Volume per atom, density and minimum direct gap of crystals that contain gallium

For 14 crystals that contain gallium, the table gives the volume per atom, density and minimum direct gap as obtained from PBE+D3 calculations carried out with VASP 6.6.1.

```
crystal       structure  volume per atom (Å³)  density (g/cm³)  minimum direct gap (eV)
GaAlN2           P4/mmm                  8.95            5.782                      2.2
Ga3InTe4           P3m1                 32.40            5.346                      0.3
GaAs           wurtzite                 23.23            5.171                      0.3
Ga3InSe4           P3m1                 26.30            5.051                      0.5
Al3Ga2InN6         P31m                 11.64            4.985                      2.1
GaSe              P-6m2                 25.03            4.932                      0.7
Ga4Te2SeS          P3m1                 27.18            4.926                      0.3
AgGaS2            I-42d                 21.26            4.719                      1.0
GaAlN2           Pmc2_1                 11.02            4.697                      3.0
Ga2SeS            P-6m2                 23.53            4.419                      1.0
GaAlAs2          Pmc2_1                 23.20            4.411                      1.0
GaP         zinc blende                 20.46            4.085                      1.7
GaAlP2            P-4m2                 20.51            3.212                      1.7
GaAlP2           Pmc2_1                 20.52            3.210                      1.6
```

Of the crystals listed, Ga3InTe4 has the largest volume per atom, 32.40 Å³, and GaAlN2 (P4/mmm) the smallest, 8.95 Å³. The volume per atom and the minimum direct gap run roughly against each other: a larger volume per atom usually comes with a smaller minimum direct gap. Ga3InSe4 and GaAs show that the rule can fail. The volume per atom is larger for Ga3InSe4 (26.30 Å³) than for GaAs (23.23 Å³), whereas the minimum direct gap is larger for Ga3InSe4 (0.5 eV) than for GaAs (0.3 eV). If we separate the 3 crystals that contain nitrogen from the others, their mean volume per atom is 10.54 Å³ against 23.97 Å³. Only one element differs between the members of the series GaAlN2 (Pmc2_1) 11.02 Å³, GaAlP2 (Pmc2_1) 20.52 Å³, GaAlAs2 23.20 Å³, moving down a group, and the volume per atom increases throughout.